10 crystals with the fluorite structure. Columns: band gap, density and lattice parameter a. Values calculated with rSCAN, run in VASP 6.6.1.

\begin{tabular}{lrrr}
\hline
crystal & band gap (eV) & density (g/cm³) & a (Å) \\
\hline
CaCl2 & 5.3 & 2.467 & 6.6852 \\
SrCl2 & 5.9 & 3.092 & 6.9828 \\
BaCl2 & 6.1 & 3.524 & 7.3217 \\
MgF2 & 7.4 & 3.533 & 4.8927 \\
TiO2 & 1.5 & 4.816 & 4.7937 \\
LaH2 & 0.0 & 5.171 & 5.6570 \\
LaI2 & 0.0 & 5.419 & 7.8373 \\
PbCl2 & 3.8 & 5.481 & 6.9590 \\
RuSi2 & 0.0 & 5.833 & 5.6362 \\
NiGe2 & 0.0 & 7.398 & 5.6786 \\
\hline
\end{tabular}

Down the group, band gap rises at each step: CaCl2 5.3 eV, SrCl2 5.9 eV, BaCl2 6.1 eV. Where the density is higher, the band gap is mostly smaller. Exception: MgF2 has the higher density (3.533 g/cm³ vs 2.467 g/cm³ for CaCl2), but its band gap is larger (7.4 eV vs 5.3 eV).